Using SIESTA 5.4.2 at the PBEsol level, we obtain the density of states near the Fermi level, band gap, formation energy and volume per atom for 7 crystals that contain potassium. The table below summarizes them.

```
crystal            DOS within 0.2 eV of the Fermi level (states/eV per atom)  band gap (eV)  formation energy (eV/atom)  volume per atom (Å³)
KS (rock salt)                                                          3.46          0.000                      −0.431                  32.0
KS (NiAs type)                                                          1.08          0.000                      −0.515                  27.4
KCu4Se3 (P4/mmm)                                                        0.38          0.000                      −0.305                  18.9
KLaSi4 (Pmmm)                                                           0.32          0.000                      −0.260                  24.4
K2PdF4 (I4/mmm)                                                         0.24          0.000                      −2.227                  16.8
KYCuO3 (Imm2)                                                           0.17          0.000                      −2.088                  13.2
K2ZrMoO6 (P4/mmm)                                                       0.11          0.000                      −2.526                  13.2
```

On the whole, the volume per atom grows with the density of states near the Fermi level, although the trend admits exceptions. KCu4Se3 and KLaSi4 depart from the trend. With a density of states near the Fermi level of 0.38 states/eV per atom, KCu4Se3 exceeds KLaSi4 (0.32 states/eV per atom), yet the volume per atom of KCu4Se3, 18.9 Å³, is smaller than that of KLaSi4, 24.4 Å³.